# A table of band gap and ionisation energy for films that contain sulfur

In this example, GPAW and PBE were used to calculate the band gap and ionisation energy for 10 films that contain sulfur, and the results are collected in the table below. Before these calculations, the crystal structures had been relaxed with r2SCAN.

| crystal | crystal structure | film | band gap (eV) | ionisation energy (eV) |
|---|---|---|---|---|
| BaS(11-20) | NiAs type | 10.9 Å | 1.743 | 3.95 |
| K2S(111) | antifluorite | 12.7 Å | 1.929 | 3.07 |
| ZnS(001) | P4_2/mnm | 3.8 Å | 3.461 | 6.44 |
| CsCrS2(11-20) | R-3m | 7.3 Å | 0.186 | 2.71 |
| MgS(001) | rock salt | 15.5 Å | 2.835 | 5.47 |
| Pb2SeS(11-20) | R-3m | 4.3 Å | 1.613 | 4.57 |
| Zn2BeSeS2(010) | Imm2 | 11.1 Å | 2.668 | 5.83 |
| MgPbS2(010) | Pmmn | 14.2 Å | 1.392 | 4.67 |
| NaYS2(11-20) | R-3m | 5.9 Å | 1.666 | 4.52 |
| CdHgS2(100) | Pmn2_1 | 4.2 Å | 2.033 | 5.89 |

Next, compare band gap and ionisation energy. In this table, a larger band gap usually goes along with a higher ionisation energy. Not every pair follows it. Compare K2S(111) and MgPbS2(010): the band gap of K2S(111) is 1.929 eV, that of MgPbS2(010) is 1.392 eV, but for the ionisation energy we find 3.07 eV for K2S(111) and 4.67 eV for MgPbS2(010), so the ionisation energy of K2S(111) is lower. A second exception appears when we compare BaS(11-20) with Pb2SeS(11-20). Of the two, BaS(11-20) has the larger band gap (1.743 eV against 1.613 eV), yet its ionisation energy is lower than that of Pb2SeS(11-20) (3.95 eV against 4.57 eV). A quick scan shows that the ionisation energy ranges from 2.71 eV for CsCrS2(11-20) up to 6.44 eV for ZnS(001).